# Calculated density and volume per atom of crystals of space group Amm2

The table lists density and volume per atom for 12 crystals of space group Amm2, calculated with PBE+D3(BJ) in VASP. The atomic mass column needs no calculation. Each value derives from the formula.

| crystal | density (g/cm³) | volume per atom (Å³) | mean atomic mass (u) |
|---|---|---|---|
| AlGa2B3N6 | 3.379 | 11.6 | 23.6 |
| Ga3PN2 | 5.206 | 14.3 | 44.7 |
| Ga2PN | 4.689 | 16.3 | 46.1 |
| Na2PH2Cl | 1.812 | 17.5 | 19.1 |
| Zn5CdS6 | 3.826 | 22.8 | 52.6 |
| Ru2BrCl5 | 4.134 | 23.1 | 57.4 |
| AlB5Sb6 | 4.859 | 23.1 | 67.6 |
| Ru2Br5Cl | 5.209 | 25.4 | 79.6 |
| Zn5CdSe6 | 4.903 | 25.8 | 76.1 |
| Ti2I3Cl3 | 4.097 | 29.5 | 72.8 |
| Zn5CdTe6 | 5.396 | 30.9 | 100.4 |
| HfTiTe10 | 6.686 | 31.1 | 125.2 |

- Of all entries, AlGa2B3N6 shows the smallest volume per atom, 11.6 Å³, and HfTiTe10 the largest volume per atom, 31.1 Å³.
- Across the table, volumes per atom and mean atomic masses mostly rise together.
- Compare Na2PH2Cl with Ga3PN2: the volume per atom of Na2PH2Cl is larger at 17.5 Å³ (against 14.3 Å³), but its mean atomic mass of 19.1 u is lower than the 44.7 u of Ga3PN2.
- The 3 crystals that contain gallium have a mean volume per atom of 14.1 Å³, the rest 25.5 Å³.